### Calculated bulk modulus, shear modulus and minimum optical phonon frequency of crystals of four elements

The table lists the bulk modulus, shear modulus and minimum optical phonon frequency of 7 crystals of four elements. The values were calculated with PET-OMat-S in UPET.

| crystal | structure | bulk modulus (GPa) | shear modulus (GPa) | min. optical phonon at Γ (cm⁻¹) |
|---|---|---|---|---|
| Cr2Mo2CN3 | P3m1 | 312.9 | 205.60 | 124.9 |
| Al4Ni2AgIr | P4/mmm | 153.2 | 37.33 | 78.1 |
| NiCu3Sb3As5 | Pm | 84.5 | 25.81 | 41.8 |
| Y2MnIrPb2 | P-4m2 | 70.3 | 27.36 | 28.4 |
| Zn5TeSe2S2 | I-4m2 | 56.9 | 27.71 | 47.2 |
| MgZn4Te2Se3 | R3m | 46.9 | 20.60 | 27.3 |
| GaIn3Sb3As | Pmm2 | 40.7 | 21.65 | 35.1 |

The table shows a tendency. The higher the minimum optical phonon frequency, the higher the shear modulus, in most cases. Compare NiCu3Sb3As5 and Y2MnIrPb2. The minimum optical phonon frequency is 41.8 cm⁻¹ for NiCu3Sb3As5 and 28.4 cm⁻¹ for Y2MnIrPb2. The shear modulus is 25.81 GPa for NiCu3Sb3As5 and 27.36 GPa for Y2MnIrPb2. So NiCu3Sb3As5 has the higher minimum optical phonon frequency but the lower shear modulus. Of the crystals in the table, Cr2Mo2CN3 has the highest minimum optical phonon frequency, at 124.9 cm⁻¹. MgZn4Te2Se3 has the lowest, at 27.3 cm⁻¹.